## Electron affinity and minimum direct gap calculated for films that contain germanium

We report here the electron affinity and minimum direct gap of 9 films that contain germanium, as calculated at the PBE+D3(BJ) level in VASP. Prior to these calculations, all structures were relaxed with PBE.

| crystal | crystal structure | film | electron affinity (eV) | minimum direct gap (eV) |
|---|---|---|---|---|
| Al8SiGeC4(11-20) | – | 7 Å, Ge at the surface | 3.901 | 0.53 |
| Ge5Sn5H4(110) | – | 11 Å, H-capped, H at the surface | 4.142 | 0.33 |
| Ge2SnPb(11-20) | P3m1 | 4.5 Å | 4.214 | 0.38 |
| Si2Ge2SnC(010) | Cm | 7.4 Å | 4.277 | 0.40 |
| SiGe2C(11-20) | P3m1 | 7.2 Å | 4.495 | 0.56 |
| Si3GeC2(100) | Imm2 | 9.7 Å | 4.688 | 0.70 |
| Ge2N2O(010) | Cmc2_1 | 5.8 Å | 4.987 | 1.42 |
| GeO2(0001) | P3_121 | 7.7 Å | 5.696 | 2.57 |
| GeSnO4(100) | P-42_1m | 9.3 Å | 6.459 | 1.49 |

- A larger minimum direct gap is, on the whole, accompanied by a larger electron affinity.
- This tendency is not without exceptions. Al8SiGeC4(11-20) has a larger minimum direct gap than Ge2SnPb(11-20) (0.53 eV against 0.38 eV), yet its electron affinity is smaller (3.901 eV against 4.214 eV).
- Values of the electron affinity range from 3.901 eV for Al8SiGeC4(11-20) to 6.459 eV for GeSnO4(100).
- Crystals that contain oxygen, of which there are 3, show a mean electron affinity of 5.714 eV, against 4.286 eV for the rest of the table.